**Crystals of space group P-6m2 and their calculated Fermi velocity and density of states near the Fermi level**

The following table reports calculated values of the Fermi velocity and density of states near the Fermi level for 8 crystals of space group P-6m2, obtained at the r2SCAN level in Quantum ESPRESSO. All crystals were first relaxed at the PBEsol level, and these structures were then used throughout. Unlike the other entries, the mean atomic mass is taken from the formula rather than from the calculations.

```
crystal  mean atomic mass (u)  mean Fermi velocity (×10⁵ m/s)  DOS within 0.2 eV of the Fermi level (states/eV per atom)
Fe3N                       45                             2.0                                                      0.787
ZrMoN2                     54                             2.7                                                      0.428
HfNbN2                     75                             4.7                                                      0.337
V3N                        42                             2.3                                                      1.042
Mn3N                       45                             3.5                                                      0.642
Cd3N                       88                             5.1                                                      0.512
NbMoN2                     54                             4.0                                                      0.463
Be3Al                      14                             8.6                                                      0.304
```

The data suggest that the density of states near the Fermi level is generally lower in crystals whose Fermi velocity is higher. A counterexample is provided by Cd3N, whose Fermi velocity is higher than that of ZrMoN2 (5.1 ×10⁵ m/s against 2.7 ×10⁵ m/s) while its density of states near the Fermi level is higher (0.512 states/eV per atom against 0.428 states/eV per atom). Of the crystals in the table, V3N has the highest density of states near the Fermi level, at 1.042 states/eV per atom, while Be3Al has the lowest, at 0.304 states/eV per atom.